The table below collects the band gaps for 16 crystals that contain strontium, computed with DD-r2SCANH in VASP 6.6.1. One thing to keep in mind is that the structures were relaxed beforehand with a different method, r2SCAN. Mean atomic mass is different: there is no calculation behind it, just the chemical formula. Some of these crystals exist only on paper, and calculations of this kind cannot tell whether all of them can be made.

```
crystal             structure  band gap (eV)  mean atomic mass (u)
Sr2CdSe2F2              P-4m2            3.8                    69
Ba2SrO3                  Cmcm            5.0                    68
SrHfO3                 I4/mcm            6.6                    63
BaSr2O3                  Cmcm            5.2                    60
BaSrCu2S2F2              P4mm            3.5                    57
BaSr5O6                 P-62m            5.5                    56
SrBiAsO6                 P312            4.3                    52
SrO                 NiAs type            5.8                    52
Sr2HfTiO6                I4/m            4.8                    50
SrMg2AsP                 P3m1            2.3                    48
Sr6GeO8                 Fm-3m            4.2                    48
Sr2ZrTiO6              P4/mmm            3.8                    41
SrC2                     C2/m            5.0                    37
SrAs2O6                 P-31m            7.3                    37
SrTiO3                 I4/mcm            3.6                    37
SrSiO3       cubic perovskite            6.3                    33
```

If we look down the band gap column, SrAs2O6 has the largest band gap, 7.3 eV, while SrMg2AsP has the smallest band gap, 2.3 eV. There is no obvious connection in this table between the band gap of a crystal and its mean atomic mass. Split the table into the 12 crystals that contain oxygen and the others, and the mean band gap is 5.2 eV for the first group and 3.6 eV for the second.